We calculated the volume per atom and formation energy of 8 crystals that contain ruthenium with PBEsol, using Quantum ESPRESSO 7.5, and the results are given below. Unlike the other columns, the mean atomic mass was fixed by the formula alone.

| crystal | structure | mean atomic mass (u) | volume per atom (Å³) | formation energy (eV/atom) |
|---|---|---|---|---|
| RhRu3 | Cu3Au type | 102 | 13.379 | 0.0788 |
| YRu2 | P6_3/mmc | 97 | 17.199 | -0.2729 |
| Ru4SbP | P4mm | 93 | 14.998 | 0.0082 |
| Ru2P | Pnma | 78 | 12.904 | -0.4548 |
| NiRuGe4 | R-3m | 75 | 15.905 | -0.1539 |
| Ru3Si2 | P-6m2 | 72 | 14.400 | -0.1417 |
| TiRu2MoSi2 | Pmc2_1 | 67 | 13.925 | -0.6444 |
| Al4NiRhRu2 | R-3m | 59 | 12.770 | -0.8016 |

For formation energy, the extremes were RhRu3 at 0.0788 eV/atom and Al4NiRhRu2 at -0.8016 eV/atom. A higher mean atomic mass tended to go with a higher formation energy. A counterexample was YRu2 compared with Ru3Si2. Its mean atomic mass of 97 u exceeded the 72 u of Ru3Si2, but its formation energy of -0.2729 eV/atom was lower than the -0.1417 eV/atom of Ru3Si2.